Collected here are 17 crystals of space group P3m1 together with their Debye temperature and bulk modulus, as calculated in UPET 0.3.1 with PET-MAD-S 1.6.

| crystal | elastic Debye temperature (K) | bulk modulus (GPa) |
|---|---|---|
| CsRbHfF6 | 202 | 27 |
| Al3Ga3AsP5 | 445 | 78 |
| Ga2InAs3 | 285 | 59 |
| Mg2Zn4Se3S3 | 300 | 61 |
| Si3Ge | 495 | 84 |
| CaAlAs | 353 | 50 |
| ZrTa2SiC4 | 453 | 190 |
| MoSi3C4 | 801 | 209 |
| ZrNbCN | 680 | 263 |
| Ga6Sb3AsP2 | 303 | 60 |
| BaZn2TeC | 251 | 56 |
| TaNb2CN2 | 630 | 263 |
| Y2MgAg2Sn | 243 | 63 |
| CuAuSnSb | 207 | 84 |
| GaIn2P3 | 322 | 68 |
| AlInSbAs | 247 | 53 |
| MgZn2Te2Se | 230 | 44 |

- Crystals with a higher Debye temperature tend to have a higher bulk modulus as well.
- Not every pair fits, however. Compared with CuAuSnSb, CaAlAs has the higher Debye temperature, 353 K against 207 K, and still its bulk modulus of 50 GPa is lower than the 84 GPa of CuAuSnSb.
- For Al3Ga3AsP5 and ZrTa2SiC4, the Debye temperatures nearly agree at 445 K and 453 K, while the bulk moduli, 78 GPa and 190 GPa, are clearly apart.
- A mean bulk modulus of 196 GPa belongs to the 5 crystals that contain carbon, and one of 61 GPa to all the others.